**Results for crystals that contain gallium: effective hole mass, band gap and effective electron mass**

Calculations with PBE+D3(BJ) in CP2K yield the effective hole mass, band gap and effective electron mass of the 9 crystals that contain gallium in the table.

| crystal | hole mass (mₑ) | band gap (eV) | electron mass (mₑ) |
|---|---|---|---|
| Ga8Se7S (Cm) | 0.22 | 0.80 | 0.117 |
| GaAlN2 (R3m) | 0.50 | 2.65 | 0.224 |
| GaN (wurtzite) | 0.45 | 1.75 | 0.159 |
| GaIn5Se6 (Cm) | 0.11 | 0.32 | 0.069 |
| GaCu2BSe4 (I-4) | 0.34 | 0.86 | 0.102 |
| GaAs (zinc blende) | 0.05 | 0.32 | 0.020 |
| Ga8Se7S (P3m1) | 0.22 | 0.74 | 0.120 |
| AlGaO3 (R3m) | 0.74 | 1.86 | 0.288 |
| GaCuS2 (I-42d) | 0.32 | 0.71 | 0.121 |

The mean band gap is 0.68 eV for the 4 crystals that contain selenium and 1.46 eV for all others. On the whole, the band gap rises with the effective hole mass, though not in every case. An exception is GaCuS2: its effective hole mass is larger than that of Ga8Se7S (Cm) (0.32 mₑ against 0.22 mₑ), yet its band gap is smaller (0.71 eV against 0.80 eV). Band gaps calculated with PBE+D3(BJ) are usually smaller than measured ones.